Calculated shear modulus, longitudinal speed of sound and elastic constant C11 of crystals of four elements

This section reports shear modulus, longitudinal speed of sound and elastic constant C11 of 16 crystals of four elements, computed with SevenNet-l3i5 in SevenNet. The column of mean atomic mass is included for reference and is determined by composition alone.

```
crystal	shear modulus (GPa)	mean atomic mass (u)	longitudinal speed of sound (km/s)	C11 (GPa)
HfVCN (P3m1)	116	63.86	6.66	443
MgZnSi2O6 (R3)	92	24.18	8.39	398
Hf3Nb3Al6C10 (P-3m1)	117	49.83	7.12	373
LaLuAl2O6 (Fm-3m)	119	46.38	7.00	324
LuSc2AlO6 (R3)	80	38.79	6.97	311
BaHfAl2O6 (P4/mmm)	108	46.58	6.73	289
Ba2NbFeO6 (P4/mmm)	82	51.94	6.36	270
ScTaFeRu (P4mm)	45	95.71	4.38	263
MnFeCo3Ni3 (P-4m2)	87	57.96	5.97	259
SrMnWO6 (P312)	40	46.93	5.07	194
Li2TaNbO6 (R3)	55	38.37	5.61	186
YCu2SiGe (I4mm)	47	63.34	5.12	164
Sr2CdSi2O7 (P-42_1m)	28	37.98	5.18	121
Cd4SiGeO8 (P3m1)	22	48.45	4.66	101
InAg2AuPd (R3m)	18	126.79	3.22	100
Ga4Sb2AsP (R3m)	25	78.54	4.03	87
```

The longitudinal speed of sound ranges from 3.22 km/s for InAg2AuPd to 8.39 km/s for MgZnSi2O6. In general, the longitudinal speed of sound is higher where the shear modulus is higher. The relation is a tendency, not a rule. A counterexample is HfVCN against MgZnSi2O6: its shear modulus is higher (116 GPa against 92 GPa), but its longitudinal speed of sound of 6.66 km/s is lower than the 8.39 km/s of MgZnSi2O6. A mean longitudinal speed of sound of 6.96 km/s is found for the 4 crystals that contain aluminium, and one of 5.39 km/s for the rest. It is not shown here that all of these crystals are obtainable. Several may exist only on paper.